## Calculated elastic constant C11, Poisson's ratio, formation energy and bulk modulus of crystals that contain lanthanum

The table below lists the elastic constant C11, Poisson's ratio, formation energy and bulk modulus of 10 crystals that contain lanthanum, calculated with PBEsol in the unnamed code.

| crystal | structure | C11 (GPa) | Poisson's ratio | formation energy (eV/atom) | bulk modulus (GPa) |
|---|---|---|---|---|---|
| LaYAl2O6 | P4/mmm | 373 | 0.2259 | −3.345 | 210.21 |
| LaB6 | Pm-3m | 489 | 0.2012 | −0.564 | 180.51 |
| La2ZnSiO6 | R-3 | 260 | 0.3592 | −2.947 | 181.88 |
| La2HS2F | P-6m2 | 183 | 0.2612 | −2.397 | 91.08 |
| ThLaRu6B4 | P6/mmm | 401 | 0.3091 | −0.469 | 239.56 |
| LaScAlGaO6 | R3 | 337 | 0.2845 | −3.008 | 178.94 |
| LaSc2GaO6 | R3 | 295 | 0.3128 | −3.132 | 163.99 |
| La2BiTe | I4_1/amd | 149 | 0.2846 | −1.352 | 57.42 |
| KLaHfO4 | P4/nmm | 179 | 0.2985 | −3.129 | 94.50 |
| LaNiBi | half-Heusler | 181 | 0.2773 | −0.704 | 81.06 |

As a rule, the bulk modulus tends to be higher where the elastic constant C11 is higher. An example that does not fit is LaB6, whose elastic constant C11 (489 GPa) is higher than that of LaYAl2O6 (373 GPa), although its bulk modulus (180.51 GPa) is lower than that of LaYAl2O6 (210.21 GPa). ThLaRu6B4 has the highest bulk modulus in the table, 239.56 GPa, and La2BiTe the lowest, 57.42 GPa.